## Silicon vacancies in crystals that contain germanium: maximum shift of a host atom and outward shift of the neighbours

The table below lists the maximum shift of a host atom and outward shift of the neighbours of 8 silicon vacancies in crystals that contain germanium. I calculated all values with GFN1-xTB in tblite 0.8.0.

\begin{tabular}{lrrrr}
\hline
crystal & crystal structure & defect & max. shift of a host atom (Å) & mean outward shift of neighbours (Å) \\
\hline
Si7GeSn2 & Imm2 & Si vacancy (site 4 of 7), cell of 29 atoms & 2.238 & -0.6 \\
Si3Ge2Sn & Imm2 & Si vacancy (site 3 of 3), cell of 29 atoms & 1.724 & -0.5 \\
Si2GeSn & Pmm2 & Si vacancy (next to 2 Si and 2 Sn), +2\% biaxial strain in the (001) plane, cell of 31 atoms & 0.782 & -0.6 \\
Si7GeSn4 & Pm & Si vacancy (site 5 of 7), cell of 23 atoms & 0.715 & -0.6 \\
Si7Ge8Sn & Cm & Si vacancy (site 6 of 7), cell of 31 atoms & 0.272 & -0.2 \\
Si3GeSnC3 & P3m1 & Si vacancy (site 1 of 3), cell of 31 atoms & 0.255 & 0.2 \\
Si3Ge & P3m1 & Si vacancy (next to 3 Ge and 1 Si), −1.5\% biaxial strain in the (0001) plane, cell of 35 atoms & 0.252 & -0.2 \\
SiGe & P3m1 & Si vacancy (site 1 of 4), cell of 31 atoms & 0.099 & -0.1 \\
\hline
\end{tabular}

Crystals with a larger outward shift of the neighbours mostly have a smaller maximum shift of a host atom. Not every pair fits. The maximum shift of a host atom of the Si vacancy in Si3Ge2Sn is larger than that of the Si vacancy in Si7GeSn4 (1.724 Å against 0.715 Å), although the outward shift of the neighbours of the Si vacancy in Si3Ge2Sn is larger (−0.5 Å against −0.6 Å). Of all entries, the Si vacancy in Si7GeSn2 has the largest maximum shift of a host atom, at 2.238 Å, and the Si vacancy in SiGe the smallest, at 0.099 Å.